I calculated the density of states near the Fermi level and volume per atom of 7 crystals that contain copper with WC in SIESTA, and the table below lists the results.

```json
[
  {"crystal": "AlCu2Mo", "structure": "F-43m", "DOS within 0.2 eV of the Fermi level (states/eV per atom)": 1.07, "volume per atom (Å³)": 13.3},
  {"crystal": "Cu2PbPN", "structure": "P4/mmm", "DOS within 0.2 eV of the Fermi level (states/eV per atom)": 0.58, "volume per atom (Å³)": 15.7},
  {"crystal": "Al2CoCu", "structure": "P4/mmm", "DOS within 0.2 eV of the Fermi level (states/eV per atom)": 0.49, "volume per atom (Å³)": 12.2},
  {"crystal": "CuPdSn2", "structure": "Pnnm", "DOS within 0.2 eV of the Fermi level (states/eV per atom)": 0.36, "volume per atom (Å³)": 19.3},
  {"crystal": "Cu6Pt", "structure": "R-3m", "DOS within 0.2 eV of the Fermi level (states/eV per atom)": 0.32, "volume per atom (Å³)": 12.1},
  {"crystal": "Cu2AgSn", "structure": "Heusler", "DOS within 0.2 eV of the Fermi level (states/eV per atom)": 0.21, "volume per atom (Å³)": 15.4},
  {"crystal": "InCu2", "structure": "P6_3/mmc", "DOS within 0.2 eV of the Fermi level (states/eV per atom)": 0.18, "volume per atom (Å³)": 14.8}
]
```

The largest volume per atom here belongs to CuPdSn2, at 19.3 Å³. At the other end is Cu6Pt, with 12.1 Å³. Knowing the volume per atom of a crystal in this table tells me little about its density of states near the Fermi level.